The table below gathers 15 films with (10-10) faces and gives their mean nearest-neighbour distance, surface energy and work function, all calculated with LDA in the unnamed plane-wave code.

| crystal | crystal structure | film | mean nearest-neighbour distance (Å) | surface energy (J/m²) | work function (eV) |
|---|---|---|---|---|---|
| TiS(10-10) | NiAs type | 13.8 Å | 2.386 | 1.494 | 4.3 |
| Nb2CN(10-10) | R-3m | 3.6 Å | 2.048 | 2.841 | 3.8 |
| YTaC2(10-10) | R-3m | 3.8 Å | 1.946 | 3.173 | 3.6 |
| TiFe2(10-10) | P6_3/mmc | 7.9 Å | 2.373 | 3.238 | 4.3 |
| TaGeC2(10-10) | P6_3mc | 11.3 Å | 1.969 | 1.924 | 5.0 |
| BaMg2(10-10) | P6_3/mmc | 11.2 Å | 3.248 | 0.561 | 2.6 |
| TaN(10-10) | P-62m | 7.4 Å | 2.063 | 3.166 | 4.6 |
| MnNiS2(10-10) | R-3m | 4.8 Å | 2.137 | 0.022 | 5.4 |
| Pd2Si(10-10) | P-62m | 5.6 Å | 2.372 | 1.921 | 5.0 |
| NbMnGe(10-10) | P-62m | 11.0 Å | 2.449 | 2.842 | 4.4 |
| WMo2(10-10) | CdI2 type | 7.6 Å | 2.556 | 3.580 | 4.5 |
| GeSn(10-10) | NiAs type | 10.1 Å | 2.768 | 0.483 | 4.3 |
| WN(10-10) | wurtzite | 9.9 Å | 1.969 | 1.566 | 5.1 |
| NbSiC2(10-10) | P6_3mc | 11.0 Å | 1.904 | 1.724 | 4.0 |
| CoRe3(10-10) | P6_3/mmc | 13.8 Å | 2.590 | 3.774 | 5.0 |

The surface energy spans a range from 0.022 J/m² for MnNiS2(10-10) up to 3.774 J/m² for CoRe3(10-10). Knowing the mean nearest-neighbour distance of a crystal here says little about its surface energy, as the two do not follow each other in any clear way.